# Table of work function and net spin moment per atom for films that contain vanadium

The table listed the work function and net spin moment per atom of 9 films that contain vanadium, calculated with r2SCAN in VASP 6.6.1. The crystal structures had been relaxed beforehand with PBEsol.

```
crystal	crystal structure	film	work function (eV)	net moment per atom (μB)
VRh2Sn(100)	I4/mmm	6.0 Å	4.4	0.451
VAlO3(0001)	R-3	13.6 Å	3.5	0.400
V5Se2O8(100)	–	11 Å, Se at the surface	5.4	0.381
VO2(100)	P4_2/mnm	4.5 Å	5.7	0.333
Ta2VN3(10-10)	–	8 Å, V at the surface	3.2	0.313
VSi2(0001)	P6_422	10.6 Å	4.1	0.258
TiVSi4(110)	F222	6.0 Å	4.3	0.232
TiVO4(100)	P-42_1m	6.8 Å	5.6	0.167
Ti2V2CN(100)	C2/m	10.2 Å	3.7	0.116
```

VO2(100) showed the largest work function in the table (5.7 eV), while the smallest work function, 3.2 eV, was found for Ta2VN3(10-10). The work function of a crystal here gave no useful indication of its net spin moment per atom.